This entry collects band gap and shear modulus of 11 crystals that contain antimony. We calculated everything with PBEsol, using the unnamed code.

| crystal | band gap (eV) | shear modulus (GPa) |
|---|---|---|
| Al3Ga2InSb4P2 (C2) | 0.25 | 32 |
| BaSrAgSbO6 (I-4) | 0.88 | 37 |
| GaSb (rock salt) | 0.00 | 21 |
| In7Sb3As4 (R3m) | 0.00 | 22 |
| LiMgSb (P4/nmm) | 0.00 | 26 |
| Al2SbAs (R3m) | 0.59 | 33 |
| Li9BiSb2 (Immm) | 0.58 | 26 |
| Sn2Sb2O7 (Fd-3m) | 1.99 | 74 |
| SrSb2O6 (P-31m) | 2.96 | 47 |
| MgSb2O6 (P4_2/mnm) | 1.27 | 96 |
| Y3Sc2InSb6 (P3m1) | 0.00 | 28 |

Shear modulus and band gap tend to go up together here: where the shear modulus is higher, the band gap is mostly larger as well. Compare MgSb2O6 with SrSb2O6: shear modulus is 96 GPa and 47 GPa, band gap is 1.27 eV and 2.96 eV. So MgSb2O6 has the higher shear modulus but the smaller band gap. Splitting the table: the 4 crystals that contain oxygen average 1.77 eV in band gap, the rest 0.20 eV.